## Results for crystals of three elements: bulk modulus, mean nearest-neighbour distance, linear thermal expansion coefficient at 300 K and heat capacity at 300 K

We report the calculated bulk modulus, mean nearest-neighbour distance, linear thermal expansion coefficient at 300 K and heat capacity at 300 K of 12 crystals of three elements. All values come from PBEsol runs in Quantum ESPRESSO.

| crystal | structure | bulk modulus (GPa) | mean nearest-neighbour distance (Å) | linear thermal expansion at 300 K (×10⁻⁶/K) | isobaric heat capacity at 300 K (J/(K·mol of atoms)) |
|---|---|---|---|---|---|
| La2SbAs | P4/mmm | 63.2 | 3.15 | 10.67 | 24.6 |
| Na4SeS | P4/mmm | 27.1 | 2.86 | 26.57 | 24.5 |
| TiTaMo2 | Heusler | 215.3 | 2.74 | 6.78 | 24.5 |
| NbRuSb | half-Heusler | 185.6 | 2.65 | 5.92 | 23.5 |
| YSc3S4 | Pm-3m | 107.8 | 2.62 | 12.61 | 23.4 |
| CdZnS2 | R3m | 68.1 | 2.37 | 5.78 | 22.9 |
| CaCdF4 | P4/mmm | 97.1 | 2.34 | 18.41 | 22.9 |
| NaReO4 | I4_1/a | 28.7 | 1.87 | 41.88 | 20.2 |
| Al2PN | R3m | 112.9 | 2.03 | 5.31 | 19.0 |
| Hf2VB6 | R-3m | 267.8 | 1.98 | 5.25 | 16.1 |
| HfTiB4 | Pmmm | 262.4 | 1.98 | 4.78 | 15.5 |
| Ca2RuH6 | Fm-3m | 61.5 | 1.89 | 15.73 | 12.5 |

In most cases, the bulk modulus is lower where the linear thermal expansion coefficient at 300 K is larger. TiTaMo2 departs from this trend: its linear thermal expansion coefficient at 300 K of 6.78 ×10⁻⁶/K exceeds the 5.78 ×10⁻⁶/K of CdZnS2, yet its bulk modulus of 215.3 GPa is higher than the 68.1 GPa of CdZnS2. With 41.88 ×10⁻⁶/K, NaReO4 shows the largest linear thermal expansion coefficient at 300 K. HfTiB4 shows the smallest, with 4.78 ×10⁻⁶/K.